Crystals that contain aluminium: estimated Vickers hardness and mean nearest-neighbour distance

Calculations with r2SCAN in the unnamed code supply the estimated Vickers hardness and mean nearest-neighbour distance of 12 crystals that contain aluminium, and these values make up the table below.

```
crystal            estimated Vickers hardness (GPa)  mean nearest-neighbour distance (Å)
GaAlAs2 (P3m1)                                  6.8                                2.454
Al3As2P (P3m1)                                  7.1                                2.413
AlInP2 (Cm)                                     6.4                                2.413
AlGaIn2P4 (Pm)                                  6.4                                2.412
Al2Ga2As3P (Fmm2)                               7.3                                2.407
Al3AsP2 (Imm2)                                  7.5                                2.384
Al3GaP4 (Pm)                                    7.8                                2.367
Al5AsP3N (Imm2)                                 8.4                                2.260
AlGaAsN (P222_1)                                9.2                                2.097
Al5GaP3N3 (P3m1)                               10.3                                2.034
Al3PN2 (P3m1)                                  11.2                                1.965
Al2GaN3 (Cmc2_1)                               19.0                                1.895
```

A larger mean nearest-neighbour distance is generally accompanied by a lower estimated Vickers hardness in this table. The tendency does not hold in every case. Compare GaAlAs2 and AlInP2: the former has the larger mean nearest-neighbour distance (2.454 Å against 2.413 Å), but its estimated Vickers hardness is higher (6.8 GPa against 6.4 GPa). The 5 crystals that contain nitrogen have a mean estimated Vickers hardness of 11.6 GPa, the others one of 7.0 GPa.